The following table contains the minimum direct gaps of 17 crystals that contain scandium. These values were obtained by calculation with SCAN, run in VASP. Relaxation of the crystal structures had been carried out beforehand with r2SCAN. The column of mean atomic mass followed from the formula alone and was not part of the calculated results.

| crystal | structure | mean atomic mass (u) | minimum direct gap (eV) |
|---|---|---|---|
| Sc4S3O3 | P2/m | 32.40 | 0.473 |
| YSc2Al2N5 | C2/m | 30.28 | 1.601 |
| LaScBr4Cl2 | Pm | 71.80 | 2.809 |
| ScAsO4 | I4_1/amd | 30.65 | 4.415 |
| Y2Sc3Al3N8 | Cm | 31.61 | 1.623 |
| ScAuSn | half-Heusler | 120.21 | 1.501 |
| Sc3Al3In2N8 | Cm | 34.84 | 2.288 |
| La4LuSc3O12 | P-1 | 52.87 | 4.400 |
| Y6ScInN8 | P2/m | 50.33 | 0.905 |
| KScHf2O6 | Amm2 | 53.70 | 4.128 |
| YSc2AlO6 | R32 | 30.18 | 4.093 |
| KScTeS | Pmm2 | 60.93 | 1.862 |
| Lu2ScNbO7 | Cm | 54.53 | 4.601 |
| YScN2 | C2 | 40.47 | 1.003 |
| Sc4GaN5 | R-3m | 31.96 | 1.737 |
| Sc3Al3Ga2N8 | Cm | 29.21 | 2.032 |
| YSc3InN5 | Imm2 | 40.86 | 1.256 |

Of the crystals in the table, Lu2ScNbO7 had the largest minimum direct gap, at 4.601 eV, and Sc4S3O3 the smallest, at 0.473 eV. Within this table, the mean atomic mass showed no consistent dependence on the minimum direct gap.